For 9 crystals of space group P4/mmm, the table lists density and volume per atom. These are calculated values, obtained with PBEsol+SOC in VASP. The mean atomic mass isn't a calculated result, of course: it follows directly from the formula.

\begin{tabular}{lrrr}
\hline
crystal & density (g/cm³) & volume per atom (Å³) & mean atomic mass (u) \\
\hline
Pb2SeS & 8.12 & 26.9 & 131.36 \\
TeSe & 6.48 & 26.5 & 103.29 \\
TaAu & 18.56 & 16.9 & 188.96 \\
TaPt & 19.68 & 15.9 & 188.01 \\
TaIr & 19.80 & 15.6 & 186.58 \\
TaRh & 15.33 & 15.4 & 141.93 \\
BaSrZr2O6 & 5.81 & 14.4 & 50.34 \\
ZrTaC2 & 10.46 & 11.7 & 74.05 \\
ZrHfN2 & 10.69 & 11.6 & 74.43 \\
\hline
\end{tabular}

Of all the crystals here, TaIr has the highest density (19.80 g/cm³) and BaSrZr2O6 the lowest (5.81 g/cm³). There is a general tendency for the density to be higher where the mean atomic mass is higher. Take Pb2SeS and ZrHfN2, which do not fit: the mean atomic mass of Pb2SeS is higher (131.36 u, against 74.43 u for ZrHfN2), whilst its density is lower (8.12 g/cm³, against 10.69 g/cm³). The lower density of Pb2SeS despite its heavier atoms comes down to volume. Each atom occupies 26.9 Å³, while in ZrHfN2 the figure is 11.6 Å³.